For 11 crystals that contain gallium, the table reports the mean nearest-neighbour distance, density, effective hole mass and effective electron mass. These are calculated values: VASP 6.6.1 was used with HSE06 throughout.

```
crystal	mean nearest-neighbour distance (Å)	density (g/cm³)	hole mass (mₑ)	electron mass (mₑ)
GaCd2AgS4 (I-42m)	2.3910	4.7	0.588	0.178
NaGa2AgSe4 (I-4)	2.5008	4.7	0.450	0.166
NaGaS2 (I-42d)	2.4059	2.8	0.675	0.291
YGaO3 (cubic perovskite)	2.0535	6.3	0.779	0.485
GaCuTe2 (I-42d)	2.6064	5.8	0.227	0.100
GaN (zinc blende)	1.9473	6.1	0.408	0.195
ZnBeGaCuS4 (I-4)	2.1935	3.9	0.549	0.245
Ga4Te2Se3S (Cm)	2.4167	4.6	0.522	0.380
Zn2GaCuS4 (I-42m)	2.3091	4.2	0.564	0.197
YGaN2 (R-3m)	2.2498	6.5	0.734	0.403
AlGa3Ag4Te8 (C2)	2.6767	5.7	0.236	0.110
```

Crystals with a larger effective hole mass mostly have a larger effective electron mass as well, though not in every case. GaCd2AgS4 and Ga4Te2Se3S go against this tendency. The effective hole mass of GaCd2AgS4 (0.588 mₑ) is larger than that of Ga4Te2Se3S (0.522 mₑ), yet its effective electron mass (0.178 mₑ) is smaller than the effective electron mass of Ga4Te2Se3S (0.380 mₑ). If the table is split into the 3 crystals that contain silver and the rest, the mean effective electron mass is 0.151 mₑ for the first group and 0.287 mₑ for the second. The effective electron mass ranges from 0.100 mₑ for GaCuTe2 to 0.485 mₑ for YGaO3.